# Results for crystals that contain aluminium: band gap, formation energy and mean nearest-neighbour distance

This table holds calculated band gap, formation energy and mean nearest-neighbour distance for 8 crystals that contain aluminium. The calculations used r2SCAN and were run in VASP.

```
crystal,structure,band gap (eV),formation energy (eV/atom),mean nearest-neighbour distance (Å)
TiAl,CsCl type,0.000,-0.3114,2.7464
AlIn5As6,Pmm2,0.397,-0.4245,2.5789
Cr2AlGe,P6_3/mmc,0.000,0.3448,2.5713
AlGaSbAs,I2_12_12_1,1.017,-0.3725,2.5172
ScAl2B5As8,Cm,0.401,-0.0482,2.1818
Al3SbPN,Cm,0.000,-0.5881,2.1190
BaSrNbAlO6,I4/mmm,0.745,-3.2502,2.1116
AlAgW2O8,P2/c,2.424,-2.2679,1.8705
```

Crystals with a larger mean nearest-neighbour distance mostly have a higher formation energy as well. The tendency does not hold for AlIn5As6 and ScAl2B5As8. Here AlIn5As6 has the larger mean nearest-neighbour distance, 2.5789 Å against 2.1818 Å, but a lower formation energy, -0.4245 eV/atom against -0.0482 eV/atom.

Al3SbPN and BaSrNbAlO6 have nearly the same mean nearest-neighbour distance, 2.1190 Å and 2.1116 Å. Their formation energies differ clearly: -0.5881 eV/atom against -3.2502 eV/atom. Cr2AlGe has the highest formation energy in the table, at 0.3448 eV/atom. BaSrNbAlO6 has the lowest, at -3.2502 eV/atom.